**Table of formation energy, effective hole mass and band gap for crystals that contain tin**

For 11 crystals that contain tin, the formation energy, effective hole mass and band gap were calculated with rev-vdW-DF2 in Quantum ESPRESSO and collected in the table below.

| crystal | formation energy (eV/atom) | hole mass (mₑ) | band gap (eV) |
|---|---|---|---|
| SiSnSe2F2 (Pmn2_1) | −1.31 | 1.16 | 1.17 |
| SiSnTe2F2 (Pmn2_1) | −1.21 | 0.66 | 0.50 |
| CaSnI2F2 (P4mm) | −2.29 | 0.99 | 2.06 |
| GeSnS2 (P1) | −0.47 | 0.41 | 0.90 |
| Ge3SnI8 (P-6m2) | −0.54 | 1.12 | 1.17 |
| Cd3SnBr8 (P-6m2) | −0.93 | 1.54 | 1.40 |
| Sn2SbS2I3 (Cmc2_1) | −0.60 | 0.92 | 0.68 |
| GeSnPI (Pmn2_1) | −0.30 | 0.67 | 0.88 |
| Ge3SnTe2S2 (Pm) | −0.25 | 0.73 | 0.52 |
| ZrPt2SnS8 (P2) | −0.76 | 1.02 | 1.20 |
| ZrSn4Se2S8 (P3m1) | −0.70 | 0.60 | 0.57 |

In most pairs of crystals, the one with the larger effective hole mass also had the larger band gap. Not every pair followed it. Ge3SnTe2S2 had a larger effective hole mass than GeSnS2 (0.73 mₑ against 0.41 mₑ), but a band gap of 0.52 eV, which was smaller than the 0.90 eV of GeSnS2. SiSnSe2F2 compared with CaSnI2F2 is an exception too. Although the effective hole mass of SiSnSe2F2 is larger (1.16 mₑ against 0.99 mₑ), its band gap is smaller: 1.17 eV against 2.06 eV.